For 12 crystals that contain gallium, the table gives the density and volume per atom. These are calculated values, obtained with PET-OMAD-S in UPET 0.3.1. We include the mean atomic mass for reference. It comes from the chemical formula, not from the calculations.

\begin{tabular}{lrrr}
\hline
crystal & density (g/cm³) & mean atomic mass (u) & volume per atom (Å³) \\
\hline
Al4GaIn2P7 (Imm2) & 3.4 & 44.6 & 21.69 \\
Al2Ga2As3P (P-4m2) & 4.2 & 56.1 & 22.16 \\
YGa2InO6 (Cm) & 6.0 & 43.9 & 12.23 \\
LuAlGa2O6 (Cm) & 6.4 & 43.7 & 11.41 \\
Sc2GaInO6 (R3) & 5.4 & 37.0 & 11.40 \\
Y3GaN4 (P3m1) & 5.1 & 49.1 & 15.83 \\
Al4GaAs2P3 (Imm2) & 3.3 & 42.0 & 21.34 \\
AlGa4As3P2 (R3m) & 4.5 & 59.3 & 21.70 \\
YAl3Ga2N6 (Pmm2) & 5.6 & 32.8 & 9.79 \\
CaAl2Ga2 (P-3m1) & 3.6 & 46.7 & 21.77 \\
AlGa2Sb3 (Imm2) & 5.1 & 88.6 & 28.72 \\
GaIn2As3 (P-3m1) & 6.8 & 87.4 & 21.24 \\
\hline
\end{tabular}

Crystals with a higher mean atomic mass mostly have a larger volume per atom as well. GaIn2As3 and CaAl2Ga2 go against the tendency. Although the mean atomic mass of GaIn2As3 is higher (87.4 u versus 46.7 u), its volume per atom is smaller than that of CaAl2Ga2 (21.24 Å³ versus 21.77 Å³). Of all the crystals in the table, AlGa2Sb3 has the largest volume per atom, 28.72 Å³, and YAl3Ga2N6 the smallest, 9.79 Å³. The mean atomic mass hardly differs between Al4GaIn2P7 (44.6 u) and YGa2InO6 (43.9 u). Their volumes per atom, however, are quite different, 21.69 Å³ against 12.23 Å³.